Calculations with MACE-MPA-0 in MACE were carried out for 14 crystals that contain manganese. The resulting Poisson's ratio, density, longitudinal speed of sound and transverse speed of sound are summarized in the table.

| crystal | structure | Poisson's ratio | density (g/cm³) | longitudinal speed of sound (km/s) | transverse speed of sound (km/s) |
|---|---|---|---|---|---|
| MnPtAs | P4_2/mmc | 0.40 | 9.786 | 3.98 | 1.6 |
| MnSnO3 | R3c | 0.33 | 5.932 | 6.61 | 3.4 |
| MnCoCuPd | Pmm2 | 0.30 | 8.900 | 5.13 | 2.7 |
| Mn4FeCoGe2 | P-4m2 | 0.26 | 8.390 | 5.38 | 3.1 |
| MnNi6Pd5 | P4/mmm | 0.32 | 9.929 | 5.07 | 2.6 |
| HfVMn2 | Heusler | 0.34 | 10.287 | 5.13 | 2.5 |
| Mn3B | Cmcm | 0.26 | 7.660 | 7.22 | 4.1 |
| MnCo4W3P4 | Pm | 0.28 | 11.371 | 5.59 | 3.1 |
| Mn2Fe3Ni5 | P2/m | 0.27 | 8.188 | 5.67 | 3.2 |
| MnCoSb | I-4m2 | 0.28 | 7.757 | 5.01 | 2.8 |
| MnFe2Co | Imma | 0.28 | 8.051 | 5.80 | 3.2 |
| La2MnCdO6 | R-3 | 0.42 | 6.735 | 4.85 | 1.8 |
| MnFeCo3Ni3 | P4mm | 0.28 | 8.530 | 5.72 | 3.1 |
| MnCoNiRu | Pmmm | 0.26 | 9.421 | 6.02 | 3.5 |

Values of the transverse speed of sound range from 1.6 km/s for MnPtAs to 4.1 km/s for Mn3B. A broad positive relation between transverse speed of sound and longitudinal speed of sound is seen: the crystals with a higher transverse speed of sound mostly show a higher longitudinal speed of sound. An exception to this tendency is provided by MnCoSb and HfVMn2: MnCoSb has the higher transverse speed of sound of the two (2.8 km/s against 2.5 km/s), yet its longitudinal speed of sound (5.01 km/s) is lower than that of HfVMn2 (5.13 km/s).